# Distance to the site's neighbours, substitution energy and change in volume per atom in indium-doped crystals, computed values

Using VASP with PBE, distance to the site's neighbours, substitution energy and change in volume per atom were calculated for 6 indium-doped crystals. The table gives the results.

<table>
<tr><th>crystal</th><th>crystal structure</th><th>defect</th><th>mean distance to neighbours (Å)</th><th>substitution energy (eV)</th><th>change in volume (%)</th></tr>
<tr><td>Ga3SbAs2</td><td>I-4m2</td><td>In-doped, cell of 30 atoms</td><td>2.67</td><td>0.20</td><td>1.45</td></tr>
<tr><td>Zn3Si2GeN6</td><td>P31m</td><td>In-doped, cell of 36 atoms</td><td>2.16</td><td>2.38</td><td>2.61</td></tr>
<tr><td>GaAl3N4</td><td>Pmc2_1</td><td>In-doped, cell of 32 atoms</td><td>2.11</td><td>3.58</td><td>2.77</td></tr>
<tr><td>SnPb5Se6</td><td>P2/m</td><td>In-doped, cell of 24 atoms</td><td>3.03</td><td>0.54</td><td>-1.24</td></tr>
<tr><td>SnO2</td><td>P4_2/mnm</td><td>In-doped, cell of 24 atoms</td><td>2.17</td><td>2.13</td><td>1.60</td></tr>
<tr><td>Ge3N4</td><td>I-43d</td><td>In-doped, cell of 28 atoms</td><td>2.10</td><td>2.01</td><td>3.42</td></tr>
</table>

- Of all entries, In-doped Ge3N4 has the largest change in volume per atom (3.42 %) and In-doped SnPb5Se6 the smallest (-1.24 %).
- The order by change in volume per atom is the order by distance to the site's neighbours turned around, without exception.
- Averaged over the 3 crystals that contain nitrogen, the change in volume per atom is 2.93 %, against 0.60 % for the rest.

Energies below refer to neutral defects and to atoms exchanged with the pure elements.